### Calculated formation energy and volume per atom for crystals of space group C222

Below you'll find 15 crystals of space group C222 with their formation energy and volume per atom. These are calculated values. The method was PBE, run in CP2K. Mean atomic mass needs no calculation here. The formula alone gives it.

\begin{tabular}{lrrr}
\hline
crystal & formation energy (eV/atom) & volume per atom (Å³) & mean atomic mass (u) \\
\hline
ZnCd3PbTe4Se & -0.4090 & 36.1 & 119.9 \\
Ca2Au3PdSi4 & -0.5615 & 18.8 & 89.0 \\
Hf2WMoSi8 & -0.3995 & 14.9 & 71.8 \\
Ca2AuPd3Si4 & -0.6879 & 18.1 & 70.9 \\
Ta4Al11Rh & -0.3311 & 15.8 & 70.2 \\
Ge2BiSb3S8 & -0.1412 & 24.3 & 69.7 \\
ZrHf2TaO8 & -3.2716 & 13.9 & 63.1 \\
Al2SbAs & -0.3299 & 26.8 & 62.7 \\
ZrHf2GeO8 & -2.9777 & 13.4 & 54.1 \\
Ti2WMoSi8 & -0.4351 & 13.9 & 50.0 \\
Zr2HfGeO8 & -2.9214 & 13.6 & 46.8 \\
Zr2HfSiO8 & -3.1356 & 12.9 & 43.1 \\
HfTi2NbO8 & -3.0197 & 12.8 & 41.3 \\
Ti2CrSi6 & -0.4439 & 13.4 & 35.1 \\
Ti2NbO6 & -2.7583 & 21.6 & 31.6 \\
\hline
\end{tabular}

Crystals with a higher formation energy mostly have a larger volume per atom as well. It is a tendency, not a strict rule. Hf2WMoSi8 is one case that doesn't fit. Its formation energy of -0.3995 eV/atom is higher than the -2.7583 eV/atom of Ti2NbO6. Its volume per atom of 14.9 Å³ is smaller than the 21.6 Å³ of Ti2NbO6.

For the 6 crystals that contain hafnium, I get a mean volume per atom of 13.6 Å³. The remaining ones give 21.0 Å³. For volume per atom, ZnCd3PbTe4Se is at the top with 36.1 Å³. HfTi2NbO8 is at the bottom with 12.8 Å³.